Crystals that contain phosphorus: band gaps

Below you'll find band gaps for 6 crystals that contain phosphorus. These are calculated values. I used VASP with G0W0@PBE. The structures were relaxed first, with PBEsol. These calculations used them as they were. The mean atomic mass column comes straight from the formula, not from the calculations.

```json
[
  {"crystal": "B3AsP2", "structure": "I-4m2", "mean atomic mass (u)": 28, "band gap (eV)": 1.738},
  {"crystal": "CaCd2P2", "structure": "P-3m1", "mean atomic mass (u)": 65, "band gap (eV)": 1.450},
  {"crystal": "CaLiP", "structure": "P-62m", "mean atomic mass (u)": 26, "band gap (eV)": 2.517},
  {"crystal": "Al3Sb2P", "structure": "Imm2", "mean atomic mass (u)": 59, "band gap (eV)": 1.496},
  {"crystal": "Al2InP3", "structure": "I-4m2", "mean atomic mass (u)": 44, "band gap (eV)": 2.227},
  {"crystal": "Li3P", "structure": "Fm-3m", "mean atomic mass (u)": 13, "band gap (eV)": 2.360}
]
```

If you sort by mean atomic mass, the band gap mostly drops as you go. A higher mean atomic mass tends to mean a smaller band gap. Compare CaLiP with Li3P. CaLiP has a higher mean atomic mass (26 u against 13 u). Its band gap, though, is larger: 2.517 eV against 2.360 eV. Of all these crystals, CaLiP has the largest band gap and CaCd2P2 the smallest. The values are 2.517 eV and 1.450 eV.